## Survey of films with (010) faces that contain oxygen with respect to electron affinity and minimum direct gap

This section reports calculated electron affinity and minimum direct gap for 10 films with (010) faces that contain oxygen. All values were obtained with PBE0@PBE as implemented in GPAW 26.7.0. The atomic positions and cell parameters were fixed at the result of a preceding relaxation with PBEsol.

```
crystal       crystal structure    film  electron affinity (eV)  minimum direct gap (eV)
SiGeO4(010)                Cmmm   6.1 Å                   4.577                    5.148
HfSiO4(010)                Cmmm   6.5 Å                   4.366                    4.673
MgZn2O3(010)               Imm2  19.4 Å                   4.064                    4.033
Ta2O5(010)                 Pmmn  19.5 Å                   3.662                    4.542
MgZn3O4(010)                 Cm   6.5 Å                   3.461                    4.338
ZrHfO4(010)                  Pc   5.0 Å                   2.836                    6.051
Mg2SnO4(010)               Pbam   4.9 Å                   2.611                    5.661
AlHO2(010)                 Pnma   5.7 Å                   2.017                    6.968
LaSbO4(010)                Pbcn  12.9 Å                   1.722                    5.172
ZrO2(010)                  Pnma   6.8 Å                   1.226                    6.105
```

Across the table, the minimum direct gap tends to decrease as the electron affinity increases, though not in every case. The tendency does not hold for SiGeO4(010) and MgZn3O4(010): with 4.577 eV the electron affinity of SiGeO4(010) is larger than the 3.461 eV of MgZn3O4(010), while the minimum direct gap of SiGeO4(010), 5.148 eV, is larger than that of MgZn3O4(010), 4.338 eV.